The table gives maximum zone-centre phonon frequency without LO shift and Poisson's ratio for 9 crystals that contain mercury, calculated with rev-vdW-DF2 in VASP.

```
crystal  structure  max. phonon at Γ, no LO shift (cm⁻¹)  Poisson's ratio
HgCl2         R-3m                                 210.1            0.414
HgPbS2         R3m                                 297.3            0.395
HgSnS2         R3m                                 293.3            0.392
HgF         I4/mmm                                 326.2            0.353
HgCl        I4/mmm                                 254.7            0.353
Hg2ICl        I4mm                                 228.6            0.351
HgBr        I4/mmm                                 198.5            0.346
HgI         I4/mmm                                 172.4            0.336
HgGeSe        P3m1                                 180.2            0.334
```

The lowest Poisson's ratio is that of HgGeSe, 0.334. The highest is that of HgCl2, 0.414. As a rule, though with exceptions, a crystal with a higher maximum zone-centre phonon frequency without LO shift here also has a higher Poisson's ratio. HgF goes against this. Its maximum zone-centre phonon frequency without LO shift is higher than that of HgCl2 (326.2 cm⁻¹ against 210.1 cm⁻¹), yet its Poisson's ratio is lower (0.353 against 0.414).